Below are 9 films that contain bismuth. For each, the ionisation energy, band gap and electron affinity are given. The values come from PBEsol calculations in GPAW. Before these calculations, the structures were relaxed with PBE.

| crystal | crystal structure | film | ionisation energy (eV) | band gap (eV) | electron affinity (eV) |
|---|---|---|---|---|---|
| Bi2SbAs(11-20) | – | 9 Å, As at the surface | 4.409 | 0.23 | 4.18 |
| BiSb(11-20) | – | 9 Å, Sb at the surface | 4.268 | 0.19 | 4.08 |
| Ga5Bi2Sb3(110) | – | 11 Å, Bi at the surface | 4.184 | 0.29 | 3.89 |
| GaInBiAs(11-20) | R3m | 8.9 Å | 4.374 | 0.55 | 3.82 |
| AlGaBiSb(11-20) | R3m | 4.5 Å | 4.809 | 0.99 | 3.82 |
| In2BiSb(110) | – | 9 Å, Bi at the surface | 4.249 | 0.50 | 3.75 |
| TlBiSe2(11-20) | R-3m | 8.6 Å | 4.762 | 1.11 | 3.65 |
| Bi2SO2(101) | I4/mmm | 11.1 Å | 4.870 | 1.63 | 3.24 |
| Bi2SeO2(101) | I4/mmm | 11.2 Å | 4.398 | 1.20 | 3.20 |

Bi2SO2(101) has the largest band gap in the table, 1.63 eV. BiSb(11-20) has the smallest band gap, 0.19 eV. There is a negative tendency. Where the band gap is larger, the electron affinity is mostly smaller. An exception: AlGaBiSb(11-20) has a larger band gap than In2BiSb(110) (0.99 eV against 0.50 eV). Its electron affinity is larger all the same (3.82 eV against 3.75 eV). Crystals that contain antimony: 5 entries, mean band gap 0.44 eV. All others: mean band gap 1.12 eV.